For each of the 10 films with (001) faces below, the ionisation energy and minimum direct gap were calculated with r2SCAN, using VASP.

| crystal | crystal structure | film | ionisation energy (eV) | minimum direct gap (eV) |
|---|---|---|---|---|
| Ta2O5(001) | C2/c | 13.4 Å | 8.7 | 3.3 |
| NaMgF3(001) | Pnma | 5.3 Å | 8.2 | 6.6 |
| CaCl2(001) | Pnnm | 8.2 Å | 7.5 | 5.9 |
| NaCl(001) | rock salt | 5.6 Å | 7.2 | 6.0 |
| BaMoS4(001) | I4_1/a | 8.1 Å | 6.0 | 1.6 |
| Si3Sn(001) | Cmcm | 4.0 Å, H-capped | 5.2 | 2.3 |
| GaAs(001) | Pa-3 | 10.4 Å | 5.0 | 0.9 |
| Cu2S(001) | P4_32_12 | 10.4 Å | 4.6 | 1.3 |
| SnTe(001) | rock salt | 6.3 Å | 4.1 | 0.8 |
| BaO(001) | rock salt | 13.7 Å | 3.2 | 2.6 |

On the whole, the ionisation energy tends to be higher where the minimum direct gap is larger. BaO(001) and GaAs(001) run against this trend. The minimum direct gap of BaO(001) is larger (2.6 eV versus 0.9 eV), while its ionisation energy is lower (3.2 eV versus 5.0 eV). Comparing NaCl(001) with Ta2O5(001) gives a further exception. Although the minimum direct gap is larger for NaCl(001) (6.0 eV) than for Ta2O5(001) (3.3 eV), the ionisation energy of NaCl(001) (7.2 eV) is lower than that of Ta2O5(001) (8.7 eV). NaMgF3(001) has the largest minimum direct gap in the table, at 6.6 eV, while SnTe(001) has the smallest, at 0.8 eV.